Calculated values of band gap and ionisation energy for 7 films that contain germanium are collected in the table. The calculations used BLYP in VASP. The crystal structures were relaxed beforehand with another method, PBEsol.

```
crystal           crystal structure                    film  band gap (eV)  ionisation energy (eV)
SiGeP2(010)                      Cm                   3.5 Å           0.60                     4.8
SnGeSiC(11-20)                  R3m                   7.5 Å           0.19                     4.2
GeS(11-20)                      R3m                  11.3 Å           0.87                     4.6
GeTe(11-20)                     R3m                  12.5 Å           0.64                     4.4
Ge15Sb2N18(0001)                  –  8 Å, Sb at the surface           0.70                     4.9
Ge3N4(0001)                       –   8 Å, N at the surface           0.78                     5.8
ZrGeO4(001)                  I4_1/a                   5.3 Å           3.66                     7.3
```

Crystals with a higher ionisation energy mostly have a larger band gap as well, though not without exceptions. Compare Ge15Sb2N18(0001) with GeS(11-20): Ge15Sb2N18(0001) has the higher ionisation energy, 4.9 eV against 4.6 eV, and still its band gap (0.70 eV) is smaller than that of GeS(11-20) (0.87 eV).